Distance to the site's neighbours and change in volume per atom for a set of point defects in crystals that contain rhodium

The table below lists the distance to the site's neighbours and change in volume per atom of 18 point defects in crystals that contain rhodium. I calculate all values with PBEsol in VASP 6.6.1.

| crystal | crystal structure | defect | mean distance to neighbours (Å) | change in volume (%) |
|---|---|---|---|---|
| MgRh2O4 | spinel | Sb-doped, cell of 28 atoms | 2.1522 | 3.7 |
| Al5Rh4Ir | P4/m | Hg-doped, cell of 30 atoms | 2.6821 | 1.9 |
| PtRhW6 | P4/mmm | Ga-doped, cell of 32 atoms | 2.7904 | -0.1 |
| LiAl2Rh | Heusler | Cd-doped, cell of 32 atoms | 2.6562 | 1.5 |
| Al2RhRu | P4/mmm | Cu-doped, cell of 32 atoms | 2.6011 | -0.1 |
| Hf3Rh3Si2Ge | P-6 | Ga-doped, cell of 27 atoms | 2.6230 | 0.6 |
| Al6CoRhRu4 | P4mm | 8.33% Ga | 2.7209 | 0.1 |
| RhIr3O8 | Cmmm | Bi-doped, cell of 24 atoms | 2.1403 | 4.6 |
| YRh2 | cubic Laves | 12.5% La | 3.1510 | 0.8 |
| Al3NiPtRh | P4mm | Ge-doped, cell of 24 atoms | 2.7928 | 0.5 |
| Al2Cu2Rh | R3m | 7.14% Si | 2.6285 | -0.2 |
| NbRh | P4/mmm | Mo-doped, cell of 32 atoms | 2.7404 | -0.3 |
| NbRh3 | Cu3Au type | 4.17% Pd | 2.7332 | 0.2 |
| Co7Ag3Rh2 | P3m1 | 4.76% Al | 2.6489 | 0.5 |
| Rh3Pb2S2 | R-3m | Cl-doped, cell of 28 atoms | 2.4292 | 0.7 |
| NiRhAs | P4/nmm | 25% Zn | 2.4851 | -0.5 |
| YRh2Si2 | I4/mmm | Co-doped, cell of 25 atoms | 2.3016 | -1.0 |
| Cd2Rh | P4/mmm | 25% Pd, −0.8% biaxial strain in the (001) plane | 2.7740 | 0.1 |

Between the distance to the site's neighbours and the change in volume per atom, this table shows no clear relation. The change in volume per atom is largest for Bi-doped RhIr3O8, at 4.6 %, and smallest for Co-doped YRh2Si2, at -1.0 %.